Mean nearest-neighbour distance, band gap and ionisation energy of films that contain nitrogen

Listed below are mean nearest-neighbour distance, band gap and ionisation energy of 6 films that contain nitrogen. Every value was calculated with PBE using CP2K.

```
crystal         crystal structure                    film  mean nearest-neighbour distance (Å)  band gap (eV)  ionisation energy (eV)
AlN(10-10)               P6_3/mmc                  11.4 Å                                 1.90           1.90                     4.6
AlGa2SbPN(010)                  –  7 Å, Sb at the surface                                 2.08           1.51                     5.1
Si2GeN4(010)               P2_1/m                   5.9 Å                                 1.70           1.47                     6.2
ScInN2(010)                     –  9 Å, Sc at the surface                                 2.24           1.35                     4.1
InN(10-10)               wurtzite                   9.2 Å                                 2.13           0.38                     5.2
ScGaIn2N4(010)                  –  9 Å, Ga at the surface                                 2.23           0.15                     4.6
```

A tendency is clear: where the mean nearest-neighbour distance is larger, the band gap is mostly smaller. Compare AlN(10-10) with Si2GeN4(010): AlN(10-10) has the larger mean nearest-neighbour distance, 1.90 Å against 1.70 Å, and still its band gap (1.90 eV) is larger than that of Si2GeN4(010) (1.47 eV). ScInN2(010) and ScGaIn2N4(010) have nearly the same mean nearest-neighbour distance, 2.24 Å and 2.23 Å, yet clearly different values of band gap: 1.35 eV and 0.15 eV. The band gap is largest for AlN(10-10) (1.90 eV) and smallest for ScGaIn2N4(010) (0.15 eV). Taking the 3 crystals that contain indium as one group, their mean band gap is 0.63 eV, against 1.63 eV for the rest.